Calculations with PBE in VASP 6.6.1 were carried out for 7 crystals of space group I-43d that contain antimony. The table gives the resulting formation energy, maximum atomic spin moment and volume per atom. The column for mean atomic mass requires no calculation of the kind described above. It is determined by the formula.

```
crystal    formation energy (eV/atom)  max. spin moment of an atom (μB)  volume per atom (Å³)  mean atomic mass (u)
Hf3Ni3Sb4                      -0.565                               0.0                  18.7                119.86
Hf3Co3Sb4                      -0.448                               0.1                  18.8                119.93
Zr3Ni3Sb4                      -0.661                               0.0                  19.0                 93.68
Lu3Co3Sb4                      -0.577                               0.1                  20.6                118.87
Y3Ni3Sb4                       -0.811                               0.0                  21.4                 92.98
La3Co3Sb4                      -0.647                               1.0                  23.4                108.06
Lu3V3Sb4                       -0.172                               2.5                  25.1                116.48
```

Lu3V3Sb4 shows the largest volume per atom, 25.1 Å³, whereas Hf3Ni3Sb4 shows the smallest, 18.7 Å³. On the whole, the volume per atom is larger where the maximum atomic spin moment is larger, though the tendency is not strict. Hf3Co3Sb4 and Y3Ni3Sb4 run against this tendency. Hf3Co3Sb4 has the larger maximum atomic spin moment of the two (0.1 μB against 0.0 μB), yet its volume per atom is smaller (18.8 Å³ against 21.4 Å³). Of the crystals in the table, 3 contain nickel. Their mean volume per atom is 19.7 Å³, while that of the other crystals is 22.0 Å³.